### Lattice parameter b, mean nearest-neighbour distance and effective hole mass of crystals of space group P2/m

For 7 crystals of space group P2/m, lattice parameter b, mean nearest-neighbour distance and effective hole mass were calculated with PBEsol using ABINIT. The results are tabulated below.

```
crystal,b (Å),mean nearest-neighbour distance (Å),hole mass (mₑ)
Ti3SiO8,2.8724,1.86,2.00
AlInCu2O4,3.0582,1.88,1.11
HfGeSn2O8,3.1421,2.00,1.66
ScAlIn2N4,3.1718,2.18,0.46
CaSc2Te2Se2,4.0444,2.75,0.23
CaBrCl,4.2199,2.77,2.05
CaYScTe2Se2,4.1591,2.79,0.26
```

Of the crystals listed, CaBrCl has the largest lattice parameter b (4.2199 Å) and Ti3SiO8 the smallest lattice parameter b (2.8724 Å). A larger mean nearest-neighbour distance generally goes with a larger lattice parameter b in this set. CaYScTe2Se2 departs from this. Its mean nearest-neighbour distance is larger than that of CaBrCl (2.79 Å against 2.77 Å), yet its lattice parameter b is smaller (4.1591 Å against 4.2199 Å). Of the crystals listed, 3 contain calcium. Their mean lattice parameter b is 4.1411 Å, compared with 3.0611 Å for the others.